Notes on Fermi velocity and density of crystals that contain cadmium

This table holds the Fermi velocity and density of 9 crystals that contain cadmium, calculated with AM05 in VASP 6.6.1.

```
crystal	structure	mean Fermi velocity (×10⁵ m/s)	density (g/cm³)
CdHgSbCl	P3m1	3.9	5.718
CdHgAsCl	P3m1	3.2	5.822
Cd2SeS	P4/mmm	3.2	6.566
Cd2SeS	R-3m	3.1	6.580
CdTe	NiAs type	4.6	7.225
ZrAlCd2	Heusler	3.9	7.256
CdTe	rock salt	5.7	7.321
CdHgS2	R-3m	4.1	7.731
CdCu	CsCl type	14.0	9.453
```

CdCu has the highest density in the table, 9.453 g/cm³, and CdHgSbCl has the lowest density, 5.718 g/cm³. On the whole, the density is higher where the Fermi velocity is higher. CdHgSbCl and Cd2SeS (R-3m) go against this. CdHgSbCl has the higher Fermi velocity of the two, 3.9 ×10⁵ m/s compared with 3.1 ×10⁵ m/s, but its density, 5.718 g/cm³, is lower than the 6.580 g/cm³ of Cd2SeS (R-3m). Taking only the 3 crystals that contain mercury, I get a mean density of 6.424 g/cm³, against 7.400 g/cm³ for all other entries.